Table of bulk modulus, shear modulus and volume per atom for crystals that contain potassium

These are my PET-MAD-S 1.6+D3(BJ) results from UPET for 12 crystals that contain potassium, listing the bulk modulus, shear modulus and volume per atom of each.

```
crystal    structure  bulk modulus (GPa)  shear modulus (GPa)  volume per atom (Å³)
KAgTe         P4/nmm               28.90                13.08                29.319
KLaBr2Cl2        R3m               23.89                10.81                32.215
Rb5KF6          C2/m               33.86                15.20                21.295
K4Ag2BiAs       Amm2               20.95                 8.30                31.603
KLaBr3Cl         R3m               21.98                 9.98                33.358
CsKF2         P4/mmm               26.37                 7.73                23.197
KLaBrCl3         R3m               24.40                11.53                31.027
Cs7KF8         Fm-3m               26.04                12.22                25.781
KYS2            R-3m               48.29                32.74                25.418
KLaBr4          R-3m               21.53                10.75                34.580
CsK2P        Heusler               20.45                 8.54                32.388
Rb2KF3          C2/c               34.30                16.24                20.746
```

In general, the bulk modulus goes down as the volume per atom goes up. Where the volume per atom is larger, the bulk modulus tends to be lower. One case that doesn't fit is KLaBr3Cl compared with K4Ag2BiAs. The volume per atom of KLaBr3Cl is 33.358 Å³ and that of K4Ag2BiAs is 31.603 Å³, but the bulk modulus of KLaBr3Cl (21.98 GPa) is higher than the 20.95 GPa of K4Ag2BiAs. The mean volume per atom is 22.755 Å³ among the 4 crystals that contain fluorine, against 31.238 Å³ among those that don't.